### Table of density, volume per atom and formation energy for crystals that contain boron

The table lists density, volume per atom and formation energy for 12 crystals that contain boron, calculated at the PET-OMat-S level with UPET. Unlike the other columns, the mean atomic mass follows directly from the formula.

| crystal | density (g/cm³) | volume per atom (Å³) | mean atomic mass (u) | formation energy (eV/atom) |
|---|---|---|---|---|
| AlBN2 (P3m1) | 3.268 | 8.36 | 16 | -0.98 |
| Nb2BS (P6_3/mmc) | 6.615 | 14.35 | 57 | -0.86 |
| HfTaB4 (Immm) | 11.681 | 9.54 | 67 | -0.85 |
| Fe2MoB4 (Immm) | 7.176 | 8.29 | 36 | -0.39 |
| Y2In3BP6 (Cm) | 4.137 | 24.05 | 60 | -0.39 |
| Co2B (I4/mcm) | 8.226 | 8.66 | 43 | -0.26 |
| FeCo2PtB4 (Pm) | 9.987 | 8.56 | 52 | -0.23 |
| LaAu2B2 (I4/mmm) | 11.435 | 16.10 | 111 | -0.10 |
| LiCuB2C2 (P-3m1) | 4.047 | 7.94 | 19 | -0.07 |
| B3As3N8 (Pm) | 4.360 | 10.04 | 26 | 0.14 |
| AgAuB4C4 (P2/m) | 5.543 | 11.87 | 40 | 0.27 |
| Ga2WB2 (Imm2) | 8.988 | 12.74 | 69 | 0.28 |

Where the volume per atom is larger, the mean atomic mass is mostly higher too. B3As3N8 and FeCo2PtB4 go against this tendency: B3As3N8 has the larger volume per atom (10.04 Å³ against 8.56 Å³), yet its mean atomic mass is lower (26 u against 52 u). The volume per atom of Y2In3BP6, 24.05 Å³, is the largest volume per atom listed, while that of LiCuB2C2, 7.94 Å³, is the smallest volume per atom.